The following table gives calculated values of volume per atom and formation energy for 17 crystals that contain oxygen. All calculations used MACE-MPA-0 and were run in MACE 0.3.16.

| crystal | structure | volume per atom (Å³) | formation energy (eV/atom) |
|---|---|---|---|
| HfSnPb2O6 | P4mm | 14.418 | -2.130 |
| Ti3GeO8 | P4/mmm | 9.299 | -2.514 |
| SrHf2PbO6 | Amm2 | 14.264 | -3.137 |
| SnO2 | C2/c | 16.996 | -1.557 |
| Mg2Zn2HgO5 | R3m | 13.348 | -1.767 |
| Sm2SbO2 | I4/mmm | 21.116 | -2.758 |
| GaAgO2 | I-42d | 14.223 | -1.309 |
| K3TaNb2B2O12 | Amm2 | 13.665 | -2.686 |
| Sr2TiSnO6 | C2/m | 12.920 | -2.835 |
| CaMgGe4O10 | P1 | 11.397 | -2.146 |
| TiSi2SnO8 | P3m1 | 21.834 | -2.602 |
| Zn2Al2GaInO8 | Pm | 11.058 | -2.220 |
| Sr2ScBiO6 | P4/mmm | 14.711 | -2.491 |
| SiO2 | P2_13 | 15.855 | -2.978 |
| LiTa2CuO6 | R32 | 11.219 | -2.508 |
| KLaNbRuO6 | F-43m | 12.937 | -2.379 |
| MgZnO2 | Ama2 | 12.813 | -2.150 |

The formation energy is highest for GaAgO2 and lowest for SrHf2PbO6, at -1.309 eV/atom and -3.137 eV/atom respectively. Within this set, the formation energy does not follow the volume per atom in any clear way. Although the volume per atom of SrHf2PbO6 (14.264 Å³) nearly equals that of GaAgO2 (14.223 Å³), the formation energy differs clearly, -3.137 eV/atom for SrHf2PbO6 and -1.309 eV/atom for GaAgO2.